**Calculated ionisation energy and band gap of films with (11-20) faces that contain chlorine**

The following table gives ionisation energy and band gap for 12 films with (11-20) faces that contain chlorine. The values were obtained with PBEsol, as implemented in GPAW 26.7.0.

```json
[
  {"crystal": "PbHCl(11-20)", "crystal structure": "P6_3/mmc", "film": "5.9 Å", "ionisation energy (eV)": 4.2, "band gap (eV)": 0.51},
  {"crystal": "Ca2SbCl(11-20)", "crystal structure": "P3m1", "film": "4.6 Å", "ionisation energy (eV)": 4.2, "band gap (eV)": 1.43},
  {"crystal": "GeSnPCl(11-20)", "crystal structure": "R3m", "film": "5.9 Å", "ionisation energy (eV)": 4.8, "band gap (eV)": 0.35},
  {"crystal": "Cd4SbPCl2(11-20)", "crystal structure": "–", "film": "9 Å, Sb at the surface", "ionisation energy (eV)": 5.0, "band gap (eV)": 0.74},
  {"crystal": "LiInAsCl(11-20)", "crystal structure": "R3m", "film": "8.4 Å", "ionisation energy (eV)": 5.2, "band gap (eV)": 1.57},
  {"crystal": "Tl2BrCl(11-20)", "crystal structure": "R-3m", "film": "9.1 Å", "ionisation energy (eV)": 5.5, "band gap (eV)": 2.81},
  {"crystal": "K2BrCl(11-20)", "crystal structure": "R-3m", "film": "6.8 Å", "ionisation energy (eV)": 5.5, "band gap (eV)": 3.90},
  {"crystal": "Ag2BrCl(11-20)", "crystal structure": "R-3m", "film": "3.9 Å", "ionisation energy (eV)": 6.0, "band gap (eV)": 1.63},
  {"crystal": "LiAgCl2(11-20)", "crystal structure": "R3m", "film": "6.0 Å", "ionisation energy (eV)": 6.4, "band gap (eV)": 2.85},
  {"crystal": "Na3YCl6(11-20)", "crystal structure": "R-3", "film": "3.5 Å", "ionisation energy (eV)": 6.7, "band gap (eV)": 4.52},
  {"crystal": "Mg2BrCl3(11-20)", "crystal structure": "P-6m2", "film": "4.3 Å", "ionisation energy (eV)": 7.0, "band gap (eV)": 3.66},
  {"crystal": "SrClF(11-20)", "crystal structure": "P6_3/mmc", "film": "4.1 Å", "ionisation energy (eV)": 7.6, "band gap (eV)": 5.65}
]
```

The band gap and the ionisation energy tend to rise together: a larger band gap usually comes with a higher ionisation energy. K2BrCl(11-20) and LiAgCl2(11-20) run against this tendency. The band gap is 3.90 eV for K2BrCl(11-20) and 2.85 eV for LiAgCl2(11-20), but the ionisation energy of K2BrCl(11-20), 5.5 eV, is lower than that of LiAgCl2(11-20), 6.4 eV.